The workflow computed elastic constant C13 and formation energy for 12 crystals that contain aluminium. It used PET-MAD-S 1.6 as the method and UPET as the program. The results are collected in the following table.

```
crystal	structure	C13 (GPa)	formation energy (eV/atom)
InAlN2	P4/nmm	135.6	-0.54
Ti3Nb3Al2C4	P3m1	103.9	-0.83
Al2CuPt	P3m1	93.2	-0.28
TiAl2Pt	P3m1	79.8	-0.44
Al4CuIr	I422	71.8	-0.46
Al6CuIr	P-6m2	63.7	-0.33
Al3CuPt	P3m1	56.3	-0.67
Al4GeSb2Se	I-42m	40.7	-0.31
AlTlAs2	P4/mmm	33.6	0.06
Al2In4As5P	P3m1	32.5	-0.43
AlSb	wurtzite	24.9	-0.26
Li6Mg5Al	P3m1	11.5	-0.06
```

For AlTlAs2, the formation energy is 0.06 eV/atom. No other crystal in the table reaches this value. At the other end, Ti3Nb3Al2C4 has the lowest formation energy, -0.83 eV/atom. The formation energy and the elastic constant C13 mostly move in opposite directions. Where the formation energy is higher, the elastic constant C13 is usually lower. The tendency does not hold for every pair. For Al2CuPt, the formation energy is higher than for Al3CuPt (-0.28 eV/atom and -0.67 eV/atom), but the elastic constant C13 is higher (93.2 GPa and 56.3 GPa).